In the following table, 10 point defects in crystals that contain oxygen are compared by their maximum gap near the Fermi level and distance to the site's neighbours. These values come from calculations with vdW-DF3-opt1 in Quantum ESPRESSO 7.5.

| crystal | crystal structure | defect | max. gap near the Fermi level (eV) | mean distance to neighbours (Å) |
|---|---|---|---|---|
| GaInO3 | P6_3/mmc | 25% Pb | 0.354 | 2.3104 |
| Bi2S2O | P4/nmm | 12.5% P | 0.638 | 2.5944 |
| Bi2SeO2 | I4/mmm | In-doped, cell of 25 atoms | 0.703 | 2.2502 |
| In2O3 | R-3c | Bi-doped, cell of 40 atoms | 0.954 | 2.3321 |
| ZnGa2O4 | spinel | Bi-doped, cell of 28 atoms | 1.509 | 2.2031 |
| InGaZnO4 | R3m | Se-doped, cell of 28 atoms | 1.655 | 2.1676 |
| SrTiO3 | cubic perovskite | Ge-doped, cell of 40 atoms | 1.990 | 1.9056 |
| BaMoO4 | I4_1/a | W-doped, cell of 24 atoms | 4.051 | 1.7891 |
| MgO | rock salt | Y-doped, cell of 54 atoms | 4.442 | 2.2089 |
| ZrSiO4 | I4_1/amd | Hf-doped, cell of 48 atoms | 4.702 | 2.1901 |

- Looking at the maximum gap near the Fermi level, the two ends of the range are Hf-doped ZrSiO4 with 4.702 eV and GaInO3 with 25% Pb with 0.354 eV.
- The distance to the site's neighbours and the maximum gap near the Fermi level tend to move in opposite directions, so a larger distance to the site's neighbours usually comes with a smaller maximum gap near the Fermi level.
- Y-doped MgO departs from this tendency: its distance to the site's neighbours is larger than that of Se-doped InGaZnO4 (2.2089 Å against 2.1676 Å), yet its maximum gap near the Fermi level is larger (4.442 eV against 1.655 eV).
- Likewise, Hf-doped ZrSiO4 does not follow the pattern when it is compared with Ge-doped SrTiO3. With 2.1901 Å for Hf-doped ZrSiO4 and 1.9056 Å for Ge-doped SrTiO3, Hf-doped ZrSiO4 has the larger distance to the site's neighbours, but its maximum gap near the Fermi level is larger (4.702 eV against 1.990 eV).
- Taking only the 3 crystals that contain indium, the mean maximum gap near the Fermi level comes out as 0.988 eV, compared with 2.576 eV for the remaining ones.
- Although the distance to the site's neighbours of Bi-doped ZnGa2O4 (2.2031 Å) is almost equal to that of Hf-doped ZrSiO4 (2.1901 Å), the maximum gap near the Fermi level differs clearly: 1.509 eV against 4.702 eV.